Here are 6 crystals that contain nickel. The density of states near the Fermi level, minimum optical phonon frequency and volume per atom in each row come from PBEsol calculations run in GPAW.

| crystal | structure | DOS within 0.2 eV of the Fermi level (states/eV per atom) | min. optical phonon at Γ (cm⁻¹) | volume per atom (Å³) |
|---|---|---|---|---|
| Ni2Rh | CdI2 type | 1.6 | 115 | 11.8 |
| Ni3Sb | Cu3Au type | 0.9 | 151 | 12.4 |
| BeCoNiGe | F-43m | 0.6 | 201 | 10.3 |
| YNi2 | cubic Laves | 0.5 | 132 | 14.7 |
| Al2NiRh | P4/mmm | 0.4 | 153 | 12.6 |
| NiRuSi2 | P4/mmm | 0.3 | 127 | 11.7 |

The volume per atom ranges from 10.3 Å³ for BeCoNiGe up to 14.7 Å³ for YNi2. In this table the density of states near the Fermi level and the volume per atom show no clear relation.